### Density of states near the Fermi level and substitution energy of point defects in crystals that contain nitrogen: calculated values

This table contains 13 point defects in crystals that contain nitrogen. For each, the density of states near the Fermi level and substitution energy were calculated with PBEsol in Quantum ESPRESSO 7.5.

| crystal | crystal structure | defect | DOS within 0.4 eV of the Fermi level (states/eV per atom) | substitution energy (eV) |
|---|---|---|---|---|
| TaW2MoN4 | P-3m1 | Bi-doped, cell of 32 atoms | 0.43 | 6.7 |
| TiN | NiAs type | Cl-doped, cell of 36 atoms | 0.41 | 4.1 |
| Zr3HfN4 | R-3m | W-doped, cell of 32 atoms | 0.32 | 3.8 |
| ZrN | NiAs type | B-doped, +0.8% biaxial strain in the (0001) plane, cell of 36 atoms | 0.28 | 3.3 |
| Hf4C3N | Cmmm | B-doped, cell of 32 atoms | 0.16 | 3.3 |
| HfTiN2 | P4/mmm | Mo-doped, cell of 32 atoms | 0.38 | 2.9 |
| ZrHfN2 | P4/mmm | C-doped, cell of 32 atoms | 0.30 | 1.6 |
| ZrHfTiN3 | P3m1 | Nb-doped, cell of 24 atoms | 0.33 | 1.3 |
| TiMoN | P3m1 | C-doped, cell of 27 atoms | 0.41 | 1.2 |
| WMo3N4 | P-6m2 | B-doped, cell of 32 atoms | 0.38 | 0.2 |
| Hf2Ti3N5 | C2/m | O-doped, cell of 30 atoms | 0.39 | -1.6 |
| ZrTi4N5 | I4/m | O-doped, cell of 30 atoms | 0.43 | -1.6 |
| Zr3C2N | P-31m | O-doped, cell of 36 atoms | 0.32 | -4.5 |

No consistent trend connects the density of states near the Fermi level with the substitution energy here. Defect energies are given for neutral defects, with atoms exchanged with the pure elements.